Using VASP 6.6.1 and r2SCAN, we calculated the mean nearest-neighbour distance and band gap for 9 crystals of space group R3m that contain selenium, and the table shows the results. Unlike the other properties, the mean atomic mass needs no calculation beyond simple arithmetic, since it comes straight from the formula.

```
crystal	mean atomic mass (u)	mean nearest-neighbour distance (Å)	band gap (eV)
Mg2Zn2SeS3	44.32	2.40	2.4
Mg3Cd2Se2S3	55.19	2.49	2.4
Mg4CdSe2S3	46.38	2.49	2.8
Mg8Se5S3	42.84	2.50	3.3
Zn2TeSe	84.33	2.50	1.0
Cd2Hg5Se7	127.18	2.67	0.0
Cd2TeSe	107.85	2.70	0.6
Hg2TeSe	151.94	2.72	0.0
NaAsSe2	63.96	2.79	0.8
```

NaAsSe2 has the largest mean nearest-neighbour distance in the table, at 2.79 Å, and Mg2Zn2SeS3 the smallest, at 2.40 Å. Crystals with a larger mean nearest-neighbour distance tend to have a smaller band gap, though not in every case. The trend does not hold for Mg8Se5S3 and Mg2Zn2SeS3. With 2.50 Å against 2.40 Å, Mg8Se5S3 is the one whose mean nearest-neighbour distance is larger, but its band gap is larger (3.3 eV against 2.4 eV).